# A table of oxygen vacancies in crystals that contain oxygen with their gap between filled and empty levels, maximum shift of a host atom and outward shift of the neighbours

Calculations with PBEsol in the unnamed plane-wave code supply the gap between filled and empty levels, maximum shift of a host atom and outward shift of the neighbours of 16 oxygen vacancies in crystals that contain oxygen, and these values make up the table below.

```
crystal     crystal structure                                                                defect  gap between filled and empty levels (eV)  max. shift of a host atom (Å)  mean outward shift of neighbours (Å)
HfO2                   P2_1/c                             O vacancy (4-fold site), cell of 23 atoms                                      1.30                            0.0                                   0.0
NaCoO2                   R-3m                                           O vacancy, cell of 27 atoms                                      0.75                            0.1                                   0.0
LaYO3                     R32                             O vacancy (site 1 of 2), cell of 39 atoms                                      0.72                            0.1                                   0.0
ZrTi3O8                    P2                             O vacancy (site 1 of 4), cell of 23 atoms                                      0.39                            0.1                                   0.0
Ga4InCu3O8               Pmm2                             O vacancy (site 2 of 4), cell of 31 atoms                                      0.00                            0.2                                   0.0
CsIO3                     R3m                                           O vacancy, cell of 34 atoms                                      1.63                            0.2                                  −0.1
Na3VO4                  I-42m  O vacancy, +2.4% biaxial strain in the (001) plane, cell of 31 atoms                                      1.55                            0.2                                   0.2
Ca2PtO4                  Pbam                   O vacancy (next to 4 Ca and 1 Pt), cell of 27 atoms                                      0.97                            0.2                                   0.0
HfVO4                    P2_1                             O vacancy (site 4 of 4), cell of 23 atoms                                      0.00                            0.2                                   0.2
MoO3                     Pnna                            O vacancy (next to 2 Mo), cell of 31 atoms                                      0.00                            0.2                                   0.1
K2CO3                    C2/c                             O vacancy (site 2 of 2), cell of 35 atoms                                      2.71                            0.3                                  −0.3
Si3Sn9O16                C222                             O vacancy (site 5 of 6), cell of 27 atoms                                      0.00                            0.4                                   0.4
SiGe2SnO8                  P1                             O vacancy (site 7 of 8), cell of 35 atoms                                      3.00                            0.5                                  −0.1
HfCdO3                    R3c                                           O vacancy, cell of 69 atoms                                      1.41                            0.6                                  −0.1
YGaO3                     R32                    O vacancy (next to 2 Ga and 2 Y), cell of 39 atoms                                      1.68                            0.7                                  −0.1
K3NbO8                  I-42m                             O vacancy (3-fold site), cell of 23 atoms                                      2.74                            0.8                                  −0.8
```

A larger gap between filled and empty levels is generally accompanied by a smaller outward shift of the neighbours in this table. One exception is the O vacancy in Na3VO4. Its gap between filled and empty levels of 1.55 eV exceeds the 0.72 eV of the O vacancy in LaYO3, while its outward shift of the neighbours, at 0.2 Å, is larger than that of the O vacancy in LaYO3, at 0.0 Å. The gap between filled and empty levels hardly distinguishes the O vacancy in K2CO3 (2.71 eV) from the O vacancy in K3NbO8 (2.74 eV). The outward shift of the neighbours, however, does: −0.3 Å for the O vacancy in K2CO3, −0.8 Å for the O vacancy in K3NbO8.